# Table of defect formation energy and maximum shift of a host atom: nitrogen interstitials

This table holds the defect formation energy and maximum shift of a host atom of 6 nitrogen interstitials, calculated with PBE in CP2K.

```
crystal  crystal structure                            defect  defect formation energy (eV)  max. shift of a host atom (Å)
HfN              rock salt  N interstitial, cell of 33 atoms                           2.6                           0.33
NiSi2             fluorite  N interstitial, cell of 25 atoms                           1.7                           0.34
BaPd2          cubic Laves  N interstitial, cell of 25 atoms                           0.8                           0.22
ZrHfN2              P4/mmm  N interstitial, cell of 33 atoms                           2.7                           0.36
Ir3WO8                Immm  N interstitial, cell of 25 atoms                           3.4                           1.28
SrPd2          cubic Laves  N interstitial, cell of 25 atoms                           1.3                           0.31
```

Sorting by defect formation energy roughly sorts by maximum shift of a host atom too, since higher defect formation energies tend to come with larger maximum shifts of a host atom. I note the N interstitial in HfN against the N interstitial in NiSi2 as an exception: the defect formation energy is 2.6 eV vs. 1.7 eV, so the defect formation energy of the N interstitial in HfN is higher, while its maximum shift of a host atom, 0.33 Å, is smaller than the 0.34 Å I get for the N interstitial in NiSi2. I get the highest defect formation energy for the N interstitial in Ir3WO8, at 3.4 eV, and the lowest defect formation energy for the N interstitial in BaPd2, at 0.8 eV.

For these energies the defects are neutral, and atoms are added or removed by exchange with the pure elements.